Data: Grüneisen parameter, density, entropy at 298 K and shear modulus of 7 crystals that contain calcium, each value calculated in VASP with PBEsol.

```
crystal,structure,Grüneisen parameter at 300 K,density (g/cm³),entropy at 298 K (J/(K·mol of atoms)),shear modulus (GPa)
Ca3PbF8,Pm-3m,1.91,4.7,26.5,35.2
BaCa3S4,Pm-3m,1.60,3.2,33.0,34.9
CaSn,Cmcm,1.42,4.5,40.8,24.1
Ca3Al2Si2,Immm,1.20,2.3,29.5,37.1
SrCa3,Cu3Au type,1.03,2.0,45.3,7.4
Sr3Ca,Cu3Au type,0.99,2.6,51.4,6.7
CaCl2,Pbcn,0.83,2.3,36.7,10.4
```

Highest value of density: Ca3PbF8, 4.7 g/cm³. Lowest value: SrCa3, 2.0 g/cm³. A higher density generally goes with a larger Grüneisen parameter. Compare Sr3Ca with Ca3Al2Si2: the density is 2.6 g/cm³ and 2.3 g/cm³, so Sr3Ca has the higher density. The Grüneisen parameter of Sr3Ca (0.99) is nevertheless smaller than that of Ca3Al2Si2 (1.20).